# Calculated distance to the site's neighbours and maximum gap near the Fermi level of point defects in crystals that contain sulfur

For 16 point defects in crystals that contain sulfur, the table gives the distance to the site's neighbours and maximum gap near the Fermi level as calculated with PBE. The calculations were run in VASP 6.6.1.

| crystal | crystal structure | defect | mean distance to neighbours (Å) | max. gap near the Fermi level (eV) |
|---|---|---|---|---|
| Cu3TeS3Cl | R3m | O-doped, +0.8% biaxial strain in the (0001) plane, cell of 32 atoms | 1.98 | 0.497 |
| Zn2CdS3 | R3 | N-doped, cell of 24 atoms | 2.04 | 1.405 |
| Zn2SeS | P3m1 | Fe-doped, +3% biaxial strain in the (0001) plane, cell of 36 atoms | 2.43 | 0.784 |
| Be3HgS4 | Cm | 16.7% Ga | 2.45 | 1.102 |
| Cd3HgSe2S2 | Pmm2 | P-doped, cell of 32 atoms | 2.50 | 0.277 |
| Cd2HgSeS2 | P3m1 | P-doped, cell of 36 atoms | 2.52 | 0.206 |
| WS2 | – | 4.17% As, sheet | 2.59 | 1.747 |
| Zn4Te2SeS | P3m1 | Cd-doped, cell of 32 atoms | 2.70 | 0.255 |
| SnPS3 | – | Ga-doped, sheet, cell of 30 atoms | 2.72 | 0.716 |
| GaInSeS | – | Te-doped, sheet, cell of 36 atoms | 2.81 | 1.103 |
| MgCdS2 | R3m | Bi-doped, cell of 28 atoms | 2.83 | 0.811 |
| Bi4Te3S3 | – | As-doped, sheet, cell of 20 atoms | 2.83 | 0.703 |
| PbS | I4/mmm | 6.25% Sb, −0.5% biaxial strain in the (001) plane | 2.88 | 0.399 |
| SiSeS | – | I-doped, sheet, cell of 36 atoms | 2.93 | 0.610 |
| MgPbSeS | Cm | 11.1% Cl, −1.6% biaxial strain in the (11-20) plane | 2.97 | 0.776 |
| ScAl2GaS6 | R3 | Pb-doped, cell of 30 atoms | 2.97 | 0.852 |

Looking at the maximum gap near the Fermi level column, WS2 with 4.17% As comes out on top with 1.747 eV and P-doped Cd2HgSeS2 at the bottom with 0.206 eV. Knowing the maximum gap near the Fermi level of a crystal in this set says little about its distance to the site's neighbours.